For 7 crystals of space group R3, effective electron mass, lattice parameter a and static permittivity were computed using r2SCAN+D3(BJ) in the unnamed code, and the results are collected below.

| crystal | electron mass (mₑ) | a (Å) | static relative permittivity |
|---|---|---|---|
| CaMgSn2O6 | 0.34 | 5.3906 | 10.1 |
| Sc3Ga2InN6 | 0.22 | 5.9261 | 12.4 |
| Sc3GaIn2N6 | 0.21 | 6.0389 | 12.5 |
| YAl3O6 | 0.48 | 5.0073 | 13.2 |
| NaLiTa2O6 | 2.52 | 5.2686 | 15.6 |
| Sc2GaInO6 | 0.44 | 5.2748 | 16.0 |
| MgTiZnSnO6 | 1.13 | 5.1665 | 16.5 |

Crystals with a larger effective electron mass mostly have a higher static permittivity as well, though not in every case. Not every pair fits. CaMgSn2O6 has 0.34 mₑ for the effective electron mass and Sc3GaIn2N6 has 0.21 mₑ, but the static permittivity of CaMgSn2O6 (10.1) is lower than that of Sc3GaIn2N6 (12.5). The static permittivity ranges from 10.1 for CaMgSn2O6 to 16.5 for MgTiZnSnO6.